Calculated quantities: Poisson's ratio and Young's modulus. Set: 20 crystals that contain tantalum. Method: EAM. Program: LAMMPS 22 Jul 2025.

```
crystal	Poisson's ratio	Young's modulus (GPa)
Ta2Co (I4/mcm)	0.36	133.98
TaFe (CsCl type)	0.37	134.13
ZrTa (CsCl type)	0.34	144.50
Ta7Ag (Im-3m)	0.33	168.82
Ta8Pd (I4/mmm)	0.35	170.04
Ta8Pt (I4/mmm)	0.35	171.70
TaAgW2 (Cmm2)	0.33	204.03
TaCo3 (Cu3Au type)	0.34	217.84
Ti2TaW3 (P3m1)	0.30	223.01
TaPtMo2 (P4_2/mmc)	0.33	248.19
Ta5W3 (P2/m)	0.32	250.12
TaAgW3 (Cm)	0.31	253.67
TaW2 (I4/mmm)	0.30	313.63
Ta2W4Mo (R-3m)	0.30	313.89
TaW2Mo (Pmmm)	0.30	315.74
TaW4Mo3 (Cmmm)	0.30	337.08
TaW4 (Fmmm)	0.30	346.51
TaW6Mo (R-3m)	0.29	362.35
TaW6 (Fmmm)	0.29	362.66
TaW7 (P2/m)	0.29	372.90
```

Young's modulus ranges from 133.98 GPa for Ta2Co to 372.90 GPa for TaW7. Crystals with a higher Poisson's ratio mostly have a lower Young's modulus.

The tendency does not hold for TaAgW3 compared with Ti2TaW3. Although the Poisson's ratio of TaAgW3 is higher (0.31 against 0.30), its Young's modulus, 253.67 GPa, is higher than the 223.01 GPa of Ti2TaW3. The 12 crystals that contain tungsten have a mean Young's modulus of 304.63 GPa. The others have a mean of 173.65 GPa.